## Results for tin-doped crystals: substitution energy and distance to the site's neighbours

The table below lists the substitution energy and distance to the site's neighbours of 14 tin-doped crystals, as calculated with PET-OMat-S+D3(BJ) in UPET 0.3.1.

\begin{tabular}{lrrrr}
\hline
crystal & crystal structure & defect & substitution energy (eV) & mean distance to neighbours (Å) \\
\hline
SiGe & P3m1 & Sn-doped, cell of 36 atoms & 0.42 & 2.549 \\
CaAl2O4 & P2\_1/m & Sn-doped, cell of 28 atoms & 6.11 & 2.165 \\
SiS2 & Ibam & Sn-doped, cell of 48 atoms & 1.43 & 2.395 \\
AlGa3O6 & R3 & Sn-doped, cell of 40 atoms & 4.87 & 2.074 \\
ScAlSe3 & P3m1 & Sn-doped, cell of 35 atoms & 1.70 & 2.703 \\
BiSbS2I2 & Pmc2\_1 & Sn-doped, cell of 24 atoms & 0.12 & 2.720 \\
BiSb3Te3S3 & – & Sn-doped, sheet, cell of 20 atoms & -0.23 & 2.944 \\
In5BP2N4 & P3m1 & Sn-doped, cell of 36 atoms & 0.41 & 2.130 \\
Ga3InSe3S & P3m1 & Sn-doped, +2\% biaxial strain in the (0001) plane, cell of 32 atoms & 0.53 & 2.638 \\
Sb4Te3S3 & – & Sn-doped, sheet, cell of 20 atoms & -0.36 & 2.957 \\
KNaTaNbO6 & Pmmm & Sn-doped, cell of 40 atoms & 4.47 & 2.052 \\
Co4Si3Ge & R3 & Sn-doped, cell of 32 atoms & 1.34 & 2.627 \\
Al2InAs3 & P3m1 & Sn-doped, −1\% biaxial strain in the (0001) plane, cell of 24 atoms & 1.13 & 2.637 \\
YPtSb & half-Heusler & Sn-doped, cell of 24 atoms & 0.34 & 2.824 \\
\hline
\end{tabular}

- For most pairs of crystals in the table, the one whose distance to the site's neighbours is larger has the lower substitution energy.
- A counterexample appears with Sn-doped ScAlSe3 and Sn-doped In5BP2N4: with 2.703 Å against 2.130 Å, Sn-doped ScAlSe3 has the larger distance to the site's neighbours, and still its substitution energy is higher, at 1.70 eV compared with 0.41 eV.
- A mean distance to the site's neighbours of 2.097 Å is found for the 3 crystals that contain oxygen, and one of 2.648 Å for the remaining crystals.

The defect energies are for neutral defects, where atoms are exchanged with the pure elements.